# Values of formation energy, density and lattice parameter a for crystals with the spinel structure that contain tellurium

The table lists the formation energy, density and lattice parameter a of 9 crystals with the spinel structure that contain tellurium, calculated with PBEsol in VASP. Mean atomic masses are derived from the formulas, not from the calculations.

\begin{tabular}{lrrrr}
\hline
crystal & formation energy (eV/atom) & density (g/cm³) & mean atomic mass (u) & a (Å) \\
\hline
Mn2AgTe4 & -0.112 & 6.77 & 104.0 & 11.261 \\
AgMo2Te4 & 0.143 & 7.15 & 115.7 & 11.461 \\
Cr2CdTe4 & -0.189 & 6.37 & 103.8 & 11.488 \\
Ni2AgTe4 & -0.158 & 7.45 & 105.1 & 10.945 \\
FeNi2Te4 & -0.141 & 7.87 & 97.7 & 10.491 \\
CuRh2Te4 & -0.338 & 7.95 & 111.4 & 10.923 \\
LiTi2Te4 & -0.693 & 5.53 & 87.6 & 11.378 \\
Co2NiTe4 & -0.257 & 8.04 & 98.1 & 10.430 \\
Cr2AgTe4 & -0.136 & 6.69 & 103.2 & 11.277 \\
\hline
\end{tabular}

The table shows a broad inverse relation between density and lattice parameter a: a higher density usually accompanies a smaller lattice parameter a. Counter to this, AgMo2Te4 combines a higher density than Cr2AgTe4 (7.15 g/cm³ against 6.69 g/cm³) with a larger lattice parameter a (11.461 Å against 11.277 Å).